**Results for crystals that contain carbon: volume per atom and density of states near the Fermi level**

We calculated the volume per atom and density of states near the Fermi level of 14 crystals that contain carbon. The calculations used PBEsol and were run in Quantum ESPRESSO. The mean atomic mass comes from the formula, not from the calculations.

\begin{tabular}{lrrr}
\hline
crystal & volume per atom (Å³) & mean atomic mass (u) & DOS within 0.2 eV of the Fermi level (states/eV per atom) \\
\hline
Sc3CoB2C2 (Imm2) & 11.60 & 29.9 & 0.645 \\
La3Sc3Zn2C2 (P-4m2) & 21.49 & 70.6 & 0.877 \\
HfTiC2 (Cmmm) & 11.62 & 62.6 & 0.252 \\
ZrTiC2 (Pmmn) & 11.21 & 40.8 & 0.142 \\
Si3Ge4C (P3m1) & 18.74 & 48.3 & 0.112 \\
SiGe5C2 (R3m) & 16.63 & 51.9 & 0.116 \\
TiCr3Al2C2 (P3m1) & 11.39 & 35.2 & 0.591 \\
Hf2WC3 (I4/mmm) & 11.45 & 96.1 & 0.344 \\
Ta2NbC3 (P-6) & 11.89 & 81.8 & 0.612 \\
Si4C (C2/m) & 16.04 & 24.9 & 0.088 \\
Sc6AlHgC2 (P4/mmm) & 17.89 & 52.1 & 0.736 \\
NiCuBC (Amm2) & 8.32 & 36.3 & 0.357 \\
NbC (P3m1) & 13.67 & 52.5 & 0.767 \\
Sc2C (CdI2 type) & 17.54 & 34.0 & 0.896 \\
\hline
\end{tabular}

The density of states near the Fermi level does not follow the volume per atom in any clear way here. ZrTiC2 and TiCr3Al2C2 have nearly the same volume per atom, 11.21 Å³ and 11.39 Å³. Their densities of states near the Fermi level differ clearly, with 0.142 states/eV per atom against 0.591 states/eV per atom. The largest volume per atom belongs to La3Sc3Zn2C2, at 21.49 Å³. The smallest belongs to NiCuBC, at 8.32 Å³. The 4 crystals that contain scandium have a mean volume per atom of 17.13 Å³. The others have a mean of 13.10 Å³.